Maximum atomic spin moment and gap between filled and empty levels for a set of point defects in crystals that contain titanium

Calculated with revTPSS in VASP, the maximum atomic spin moment and gap between filled and empty levels of 6 point defects in crystals that contain titanium are collected in the table below. All geometries come from an earlier relaxation with PBEsol.

| crystal | crystal structure | defect | max. spin moment of an atom (μB) | gap between filled and empty levels (eV) |
|---|---|---|---|---|
| ZrTiO4 | I-4m2 | Zr vacancy, −1% biaxial strain in the (001) plane, cell of 29 atoms | 0.90 | 0.00 |
| BaTi2PbO6 | Pmm2 | 16.7% N | 0.55 | 0.00 |
| TiO2 | C2 | Cl-doped, cell of 24 atoms | 0.37 | 0.33 |
| HfTiPb2O6 | R3m | 25% Ag | 0.34 | 0.19 |
| HfTiO4 | Pmc2_1 | In-doped, cell of 24 atoms | 0.32 | 0.16 |
| Zr2HfTiO8 | P-42m | La-doped, cell of 24 atoms | 0.12 | 0.00 |

In this set, knowing the maximum atomic spin moment of a crystal says little about its gap between filled and empty levels.